Calculated maximum atomic spin moment and volume per atom for crystals of space group Cmcm

This table holds maximum atomic spin moment and volume per atom for 9 crystals of space group Cmcm. The values come from PBE+U calculations run in VASP. Unlike the other columns, the mean atomic mass comes from the formula and was not calculated.

```
crystal     max. spin moment of an atom (μB)  volume per atom (Å³)  mean atomic mass (u)
MnGa3Fe2O9                               4.2                 10.89                    35
LiNi2AgF6                                1.8                 11.61                    35
ZrFe2O5                                  4.3                 12.76                    35
GdCo6Ge6                                 6.9                 13.70                    73
EuNi5As3                                 6.7                 15.13                    74
Ba3CrF10                                 2.1                 15.77                    47
Gd2Zn9Co3                                7.0                 15.99                    77
K3NiPdO4                                 1.0                 17.76                    38
Rb2EuTl7                                 6.8                 36.21                   175
```

The volume per atom ranges from 10.89 Å³ for MnGa3Fe2O9 up to 36.21 Å³ for Rb2EuTl7. Crystals with a larger volume per atom mostly have a higher mean atomic mass as well. An exception appears with K3NiPdO4 (volume per atom 17.76 Å³, mean atomic mass 38 u) and EuNi5As3 (volume per atom 15.13 Å³, mean atomic mass 74 u): the crystal with the larger volume per atom, K3NiPdO4, has the lower mean atomic mass.